For 9 films with (11-20) faces, the mean nearest-neighbour distance and surface energy were calculated with PET-MAD-S 1.6, using UPET, and are collected in the following table.

| crystal | crystal structure | film | mean nearest-neighbour distance (Å) | surface energy (J/m²) |
|---|---|---|---|---|
| Al2O3(11-20) | R3m | 4.5 Å | 1.763 | 1.70 |
| Ru2N(11-20) | R-3m | 4.1 Å | 1.843 | 1.87 |
| LiNbO3(11-20) | R3c | 10.4 Å | 1.872 | 1.18 |
| HfNbC2(11-20) | P-6m2 | 9.6 Å | 2.178 | 3.56 |
| VGe2Sb(11-20) | R3m | 3.6 Å | 2.445 | 0.75 |
| AlCuAg(11-20) | R3m | 4.3 Å | 2.508 | 1.34 |
| Cd2AsCl(11-20) | P3m1 | 9.0 Å | 2.557 | 0.20 |
| CdPbS2(11-20) | R-3m | 6.0 Å | 2.598 | 0.58 |
| GaSe(11-20) | NiAs type | 5.7 Å | 2.669 | 0.38 |

The mean nearest-neighbour distance is largest for GaSe(11-20) (2.669 Å) and smallest for Al2O3(11-20) (1.763 Å). Where the surface energy is higher, the mean nearest-neighbour distance is mostly smaller. This does not hold for HfNbC2(11-20) and Al2O3(11-20). The surface energy of HfNbC2(11-20) is higher (3.56 J/m² against 1.70 J/m²), but its mean nearest-neighbour distance is larger, at 2.178 Å against 1.763 Å.